### Films that contain cadmium: ionisation energy and minimum direct gap

The table lists ionisation energy and minimum direct gap for 15 films that contain cadmium, calculated with HSE06@PBE in GPAW. Before the calculations, each structure was relaxed using r2SCAN.

| crystal | crystal structure | film | ionisation energy (eV) | minimum direct gap (eV) |
|---|---|---|---|---|
| BeCdSn2P4(100) | I-4 | 8.5 Å | 5.14 | 1.5 |
| Cd3Se2S(100) | I-4m2 | 4.3 Å | 6.32 | 2.7 |
| CdPbTeS(11-20) | R3m | 6.3 Å | 5.45 | 2.7 |
| ZnCdSeS(010) | Pmc2_1 | 7.0 Å | 6.41 | 2.7 |
| ZnCd2SeS2(100) | I-4m2 | 6.1 Å | 6.23 | 2.4 |
| CdPbSeS(11-20) | P3m1 | 6.1 Å | 5.29 | 1.9 |
| MgCd5SeS5(10-10) | P31m | 12.4 Å | 6.74 | 2.7 |
| ZnCdSe2(11-20) | P3m1 | 6.2 Å | 6.47 | 2.8 |
| MgCd2S3(010) | Imm2 | 18.4 Å | 6.95 | 2.8 |
| CdP2(010) | Pna2_1 | 11.0 Å | 5.20 | 1.5 |
| Cd2HgTe2S(010) | Imm2 | 4.5 Å | 5.76 | 1.9 |
| CdHgS2(100) | Pmn2_1 | 8.5 Å | 6.54 | 2.2 |
| CdPbSe2(10-10) | P6_3mc | 7.3 Å | 5.74 | 2.1 |
| BaCd2As2(10-11) | P-3m1 | 6.9 Å | 4.49 | 1.1 |
| MgCdS2(11-20) | P3m1 | 8.1 Å | 7.00 | 3.5 |

Where the ionisation energy is higher, the minimum direct gap is usually larger too. The trend breaks for CdHgS2(100) and CdPbTeS(11-20). Although the ionisation energy of CdHgS2(100) is higher, at 6.54 eV against 5.45 eV, its minimum direct gap of 2.2 eV is smaller than the 2.7 eV of CdPbTeS(11-20).